Calculated Debye temperature and formation energy for crystals that contain cadmium

Calculations with SevenNet-l3i5+D3(BJ) in SevenNet give the Debye temperature and formation energy of 8 crystals that contain cadmium. The table collects the results.

| crystal | elastic Debye temperature (K) | formation energy (eV/atom) |
|---|---|---|
| MgCdGe2O6 (R3) | 521.0 | -1.8525 |
| MgZnCdO3 (P2_1/m) | 451.9 | -1.7117 |
| Mg4CdO5 (Immm) | 662.9 | -2.4280 |
| Zn3CdHg2Se6 (Cm) | 166.6 | -0.4565 |
| Mg3CdO4 (P-43m) | 420.0 | -2.2452 |
| Cd3Bi2S2Cl8 (C2/m) | 168.8 | -0.9864 |
| Zn3Cd2Te5 (R3m) | 170.2 | -0.3668 |
| ZnCd3Te2Se2 (P3m1) | 159.0 | -0.4520 |

Crystals with a higher Debye temperature tend to have a lower formation energy. The rule is not strict. Zn3Cd2Te5 is an exception. Its Debye temperature is higher than that of Zn3CdHg2Se6 (170.2 K against 166.6 K). Yet its formation energy, -0.3668 eV/atom, is higher than that of Zn3CdHg2Se6, -0.4565 eV/atom. Consider the 4 crystals that contain oxygen. Their mean Debye temperature is 514.0 K. The remaining crystals average 166.2 K. The Debye temperature spans a range from 159.0 K for ZnCd3Te2Se2 to 662.9 K for Mg4CdO5.